Crystals of space group Amm2 that contain silicon: volume per atom and density of states near the Fermi level

The table lists volume per atom and density of states near the Fermi level for 10 crystals of space group Amm2 that contain silicon, calculated with PBEsol in VASP. The mean atomic mass in the table comes from the formula of each crystal rather than from the calculations.

| crystal | volume per atom (Å³) | DOS within 0.2 eV of the Fermi level (states/eV per atom) | mean atomic mass (u) |
|---|---|---|---|
| Ca2GaSi | 24.334 | 0.3 | 44.49 |
| La2PtSi6 | 19.982 | 0.4 | 71.27 |
| SrScSi2Sn2 | 22.729 | 0.4 | 71.03 |
| HfNbSi4 | 15.271 | 0.4 | 63.96 |
| La2AuPdSi4 | 19.740 | 0.5 | 86.69 |
| TiVSi4 | 13.308 | 0.5 | 35.19 |
| ZrCoSi4 | 13.919 | 0.5 | 43.75 |
| TaVSi4 | 13.782 | 0.6 | 57.37 |
| PtIr3Ru2Si3 | 13.790 | 0.8 | 117.57 |
| Co5PtSi3 | 11.608 | 1.0 | 63.78 |

Crystals with a larger volume per atom tend to have a lower density of states near the Fermi level, though not in every case. A departure from this pattern is seen for PtIr3Ru2Si3 and TiVSi4. Their volumes per atom are 13.790 Å³ and 13.308 Å³, so PtIr3Ru2Si3 has the larger volume per atom, but the densities of states near the Fermi level are 0.8 states/eV per atom and 0.5 states/eV per atom, so the density of states near the Fermi level of PtIr3Ru2Si3 is higher.

In volume per atom, the table spans from Co5PtSi3, at 11.608 Å³, up to Ca2GaSi, at 24.334 Å³. With volumes per atom of 13.919 Å³ and 13.790 Å³, ZrCoSi4 and PtIr3Ru2Si3 are almost alike in this respect, but the density of states near the Fermi level is 0.5 states/eV per atom for ZrCoSi4 and 0.8 states/eV per atom for PtIr3Ru2Si3. These results do not tell us whether all of the crystals can be made. Some of them exist only on paper.